**A table of work function and surface energy for films with (100) faces**

Below are 12 films with (100) faces with their work function and surface energy, calculated with PBE using GPAW 26.7.0.

| crystal | crystal structure | film | work function (eV) | surface energy (J/m²) |
|---|---|---|---|---|
| CdPtPb(100) | P4/nmm | 14.2 Å | 4.04 | 0.52 |
| TiVW2N2(100) | Imm2 | 4.2 Å | 3.75 | 1.83 |
| CoB(100) | Pnma | 10.3 Å | 4.33 | 3.05 |
| Ni2SiGe(100) | Pmn2_1 | 5.1 Å | 4.52 | 1.55 |
| ZrSnTe(100) | P4/nmm | 4.1 Å | 4.41 | 0.60 |
| NiPdSi2(100) | P2_1 | 4.5 Å | 4.73 | 0.76 |
| Sc4AlN5(100) | C2/m | 9.1 Å | 3.38 | 3.33 |
| Ti3NbN4(100) | I4/mmm | 8.6 Å | 2.80 | 1.26 |
| CsRb(100) | P4/mmm | 7.0 Å | 2.06 | 0.08 |
| LiCu3(100) | I4/mmm | 7.3 Å | 3.79 | 1.09 |
| Co2SiGe(100) | P2_1 | 9.1 Å | 4.51 | 1.44 |
| CaPd2As2(100) | I4/mmm | 6.5 Å | 4.07 | 0.76 |

Sorting by work function leaves the surface energy scattered without a visible pattern.